## Computed lattice parameter a and density of states near the Fermi level for crystals of space group P-3m1 that contain carbon

The table covers 16 crystals of space group P-3m1 that contain carbon. Their lattice parameter a and density of states near the Fermi level were obtained from calculations with LDA in Quantum ESPRESSO.

| crystal | a (Å) | DOS within 0.2 eV of the Fermi level (states/eV per atom) |
|---|---|---|
| TiTaCrC | 2.987 | 0.934 |
| TaCrWC | 2.974 | 0.807 |
| TaVCrC | 2.934 | 0.738 |
| VMoC2 | 2.851 | 0.712 |
| Ta2Nb2BC | 3.101 | 0.636 |
| TaMoC2 | 2.958 | 0.559 |
| TiMoC2 | 2.990 | 0.505 |
| Ti4Al2CN | 2.983 | 0.436 |
| Zr4Al2CN | 3.244 | 0.370 |
| Hf4Al2CN | 3.188 | 0.346 |
| WMoC2 | 2.877 | 0.326 |
| Ge3C | 3.698 | 0.286 |
| Hf3CN2 | 3.190 | 0.264 |
| Hf2TaC3 | 3.194 | 0.231 |
| Hf2TiC3 | 3.174 | 0.145 |
| ZrHf2C3 | 3.253 | 0.144 |

In the table, VMoC2 has the smallest lattice parameter a, 2.851 Å, and Ge3C the largest, 3.698 Å. Density of states near the Fermi level and lattice parameter a mostly move in opposite directions in this set.

Ta2Nb2BC and WMoC2 do not follow this: Ta2Nb2BC has the higher density of states near the Fermi level (0.636 states/eV per atom against 0.326 states/eV per atom), but its lattice parameter a is larger (3.101 Å against 2.877 Å). Replacing one element by the next one down its group does not shift the lattice parameter a consistently: Ti4Al2CN 2.983 Å, Zr4Al2CN 3.244 Å, Hf4Al2CN 3.188 Å. The mean lattice parameter a is 2.919 Å for the 4 crystals that contain molybdenum and 3.160 Å for all others.

Whether every crystal here can be synthesised is not established by the calculations, and some are purely hypothetical.